### Table of bulk modulus, maximum zone-centre phonon frequency without LO shift and minimum optical phonon frequency for crystals of space group Pmn2_1 that contain germanium

Table lists 6 crystals of space group Pmn2_1 that contain germanium with bulk modulus, maximum zone-centre phonon frequency without LO shift and minimum optical phonon frequency, calculated with PBEsol in VASP.

| crystal | bulk modulus (GPa) | max. phonon at Γ, no LO shift (cm⁻¹) | min. optical phonon at Γ (cm⁻¹) |
|---|---|---|---|
| Ni2SiGe | 168 | 396 | 125.82 |
| Ti2CoAuGe2 | 168 | 295 | 64.12 |
| FeNiGe2 | 177 | 316 | 106.30 |
| NiRuGe2 | 185 | 313 | 96.04 |
| NiRuSiGe | 195 | 476 | 102.00 |
| HfGeO4 | 228 | 807 | 92.19 |

Where the maximum zone-centre phonon frequency without LO shift is higher, the bulk modulus is mostly higher too. Ni2SiGe vs NiRuGe2: the maximum zone-centre phonon frequency without LO shift of Ni2SiGe is higher (396 cm⁻¹ vs 313 cm⁻¹), its bulk modulus lower (168 GPa vs 185 GPa). Contrary to the trend.